# Table of elastic constant C33, density and Young's modulus across crystals of three elements

The following table gives calculated elastic constant C33, density and Young's modulus for 9 crystals of three elements. The calculations used SevenNet-l3i5 and were carried out in SevenNet 0.13.0.

```
crystal              C33 (GPa)  density (g/cm³)  Young's modulus (GPa)
Hf6BiSb (P-6m2)          186.7            13.09                     44
VWGe (I4mm)              158.9            11.63                    119
Pd4GePb (P-6m2)          182.9            11.52                     37
HfNbC2 (P-6m2)           525.7            10.26                    359
GaCu2Bi (P-6m2)          110.5             8.88                     32
Co2Pt3Si10 (I4/mmm)      178.5             7.41                     65
AlNiAg (R3m)             201.7             7.00                     75
Sc2InN3 (I4/mmm)         302.9             5.68                    272
Zn2TeSe (P-4m2)           65.7             5.28                     55
```

The density spans a range from 5.28 g/cm³ for Zn2TeSe up to 13.09 g/cm³ for Hf6BiSb. In this table, density and Young's modulus show no clear relation to each other.